Results for crystals that contain copper: density, volume per atom and density of states near the Fermi level

Runs in CP2K 2026.2 with PBE+D3(BJ) gave the density, volume per atom and density of states near the Fermi level of the 11 crystals that contain copper listed in the table.

```json
[
  {"crystal": "CuAuSn8", "structure": "C222", "density (g/cm³)": 8.064, "volume per atom (Å³)": 24.921, "DOS within 0.2 eV of the Fermi level (states/eV per atom)": 0.431},
  {"crystal": "AlCuPbAs2", "structure": "Pmmm", "density (g/cm³)": 5.779, "volume per atom (Å³)": 25.723, "DOS within 0.2 eV of the Fermi level (states/eV per atom)": 0.372},
  {"crystal": "CuAgAu2Sn2", "structure": "Immm", "density (g/cm³)": 11.556, "volume per atom (Å³)": 19.225, "DOS within 0.2 eV of the Fermi level (states/eV per atom)": 0.336},
  {"crystal": "In2Cu", "structure": "CdI2 type", "density (g/cm³)": 7.905, "volume per atom (Å³)": 20.529, "DOS within 0.2 eV of the Fermi level (states/eV per atom)": 0.334},
  {"crystal": "CuAg5Bi2", "structure": "Pm", "density (g/cm³)": 10.881, "volume per atom (Å³)": 19.474, "DOS within 0.2 eV of the Fermi level (states/eV per atom)": 0.320},
  {"crystal": "In2CuAg5", "structure": "Pm", "density (g/cm³)": 9.969, "volume per atom (Å³)": 17.334, "DOS within 0.2 eV of the Fermi level (states/eV per atom)": 0.318},
  {"crystal": "Al3CuAg", "structure": "P3m1", "density (g/cm³)": 5.273, "volume per atom (Å³)": 15.894, "DOS within 0.2 eV of the Fermi level (states/eV per atom)": 0.291},
  {"crystal": "Cu2AgSn", "structure": "Pm", "density (g/cm³)": 9.312, "volume per atom (Å³)": 15.768, "DOS within 0.2 eV of the Fermi level (states/eV per atom)": 0.265},
  {"crystal": "Al2CuS4", "structure": "R3m", "density (g/cm³)": 3.173, "volume per atom (Å³)": 18.374, "DOS within 0.2 eV of the Fermi level (states/eV per atom)": 0.237},
  {"crystal": "Al5Cu4Ag", "structure": "C2/m", "density (g/cm³)": 5.749, "volume per atom (Å³)": 14.355, "DOS within 0.2 eV of the Fermi level (states/eV per atom)": 0.210},
  {"crystal": "InCu3O2", "structure": "R-3m", "density (g/cm³)": 5.871, "volume per atom (Å³)": 15.908, "DOS within 0.2 eV of the Fermi level (states/eV per atom)": 0.074}
]
```

The table showed a tendency for the volume per atom to be larger in crystals whose density of states near the Fermi level was higher. Against this tendency, the volume per atom of Al3CuAg (15.894 Å³) was smaller than that of Al2CuS4 (18.374 Å³), even though Al3CuAg had the higher density of states near the Fermi level (0.291 states/eV per atom against 0.237 states/eV per atom). Another exception was found for Cu2AgSn and InCu3O2. Cu2AgSn showed a higher density of states near the Fermi level than InCu3O2, 0.265 states/eV per atom against 0.074 states/eV per atom, while its volume per atom was smaller, 15.768 Å³ against 15.908 Å³. Of the crystals in the table, AlCuPbAs2 had the largest volume per atom (25.723 Å³) and Al5Cu4Ag the smallest volume per atom (14.355 Å³).